**Single layers: calculated ionisation energy, electron affinity and effective electron mass**

For 10 single layers we collect here the ionisation energy, electron affinity and effective electron mass, obtained from calculations with PBEsol+D3(BJ) in GPAW 26.7.0. Before these calculations, all structures were relaxed with PBE+D3(BJ).

| crystal | ionisation energy (eV) | electron affinity (eV) | electron mass (mₑ) |
|---|---|---|---|
| BiSbTe2Se | 5.01 | 4.2 | 0.10 |
| Bi2Sb4Te6Se3 | 4.98 | 4.2 | 0.10 |
| CaBiS2F | 4.97 | 4.3 | 0.10 |
| Bi2Sb4Te3Se6 | 5.36 | 4.5 | 0.10 |
| InTe | 5.51 | 3.9 | 0.14 |
| SbAsI6 | 5.80 | 3.8 | 0.38 |
| ZnCd2Cl6 | 7.90 | 4.0 | 0.45 |
| TeO2 | 5.62 | 3.1 | 0.46 |
| Sb2Te2O | 4.47 | 3.5 | 0.78 |
| MgZnCl4 | 8.06 | 3.3 | 1.97 |

For the 4 crystals that contain bismuth, the effective electron mass averages 0.10 mₑ. The other crystals in the table average 0.70 mₑ. The electron affinity and the effective electron mass broadly run against each other: where the electron affinity is larger, the effective electron mass is usually smaller. One exception is ZnCd2Cl6: its electron affinity of 4.0 eV is larger than that of InTe (3.9 eV), but its effective electron mass, 0.45 mₑ, is larger than the 0.14 mₑ of InTe.